**Data on crystals of space group P2/m: lattice parameter b, density of states near the Fermi level and volume per atom**

Listed here are 13 crystals of space group P2/m together with their lattice parameter b, density of states near the Fermi level and volume per atom, which were computed with LDA using GPAW.

```
crystal     b (Å)  DOS within 0.2 eV of the Fermi level (states/eV per atom)  volume per atom (Å³)
TaNb5      4.5717                                                       1.40                17.049
TiW3       4.3964                                                       0.84                15.194
AgMo3      4.3641                                                       0.73                15.262
NbVMo2     4.3261                                                       0.69                14.850
NbCrC      2.9538                                                       0.64                11.348
TaNbMo2    4.4237                                                       0.61                15.936
Nb2WMo     4.4797                                                       0.58                15.960
TaMo5      4.4156                                                       0.51                15.314
CrMoSe2C2  3.0180                                                       0.47                13.926
NbWMo2     4.4259                                                       0.46                15.523
NbVC       3.0116                                                       0.42                11.918
TaNbC      3.0818                                                       0.34                13.424
PtSnS4     3.7043                                                       0.14                19.409
```

The lattice parameter b and the volume per atom tend to rise together: where the lattice parameter b is larger, the volume per atom is mostly larger too. The tendency does not hold for every pair. TaMo5 has the larger lattice parameter b (4.4156 Å against 3.7043 Å for PtSnS4), yet its volume per atom of 15.314 Å³ is smaller than that of PtSnS4, at 19.409 Å³. Among the entries, PtSnS4 has the largest volume per atom at 19.409 Å³, while NbCrC has the smallest, at 11.348 Å³.